# Table of maximum atomic spin moments for crystals that contain selenium

We calculated the maximum atomic spin moments of 9 crystals that contain selenium with LDA. The runs were done in CP2K 2026.2. The table shows the results. The column for mean atomic mass follows directly from each formula.

| crystal | max. spin moment of an atom (μB) | mean atomic mass (u) |
|---|---|---|
| VPSe4 (P-6m2) | 0.0 | 66.3 |
| VSbSe4 (P2/m) | 0.0 | 81.4 |
| FeHSe2 (Cmcm) | 1.0 | 53.7 |
| MnSe2 (Pa-3) | 1.3 | 71.0 |
| ZrVSe4 (Pc) | 1.5 | 76.3 |
| VCuSeS (Pmm2) | 2.2 | 56.4 |
| VSe (rock salt) | 2.7 | 65.0 |
| MnSe (rock salt) | 4.4 | 67.0 |
| Mn2BiSbSe4I2 (Cm) | 4.6 | 101.0 |

The maximum atomic spin moment and the mean atomic mass show no clear relation in this table.